Ionisation energy and mean nearest-neighbour distance of single layers

The table below lists the ionisation energy and mean nearest-neighbour distance of 12 single layers, calculated with PBE+D3(BJ) in GPAW 26.7.0.

```
crystal     ionisation energy (eV)  mean nearest-neighbour distance (Å)
Bi4AsTe4Cl                    4.87                                3.019
Nb4SiTe4                      4.78                                2.680
Zr2HfSnSe8                    5.65                                2.668
SrSbSe2F                      4.79                                2.591
ZrHfSe2S2                     5.74                                2.589
HfSn3S8                       6.59                                2.567
Ga3Te2Se                      5.11                                2.525
Ti2SeS3                       6.25                                2.426
NbMoS4                        5.94                                2.422
WMoS4                         5.81                                2.405
SiGe2P3                       5.67                                2.316
AlOF                          7.91                                1.859
```

AlOF came out with the highest ionisation energy, 7.91 eV, while Nb4SiTe4 had the lowest ionisation energy, 4.78 eV. As a tendency, a larger mean nearest-neighbour distance went with a lower ionisation energy in this table. The trend did not hold for HfSn3S8 and SiGe2P3: HfSn3S8 had the larger mean nearest-neighbour distance (2.567 Å, against 2.316 Å for SiGe2P3), but its ionisation energy, 6.59 eV, was higher than that of SiGe2P3, 5.67 eV. For the 3 crystals that contain tellurium, the mean ionisation energy came to 4.92 eV, compared with 6.04 eV for the others. The mean nearest-neighbour distance hardly separated HfSn3S8 (2.567 Å) from Ga3Te2Se (2.525 Å). The ionisation energy did: 6.59 eV for HfSn3S8, 5.11 eV for Ga3Te2Se.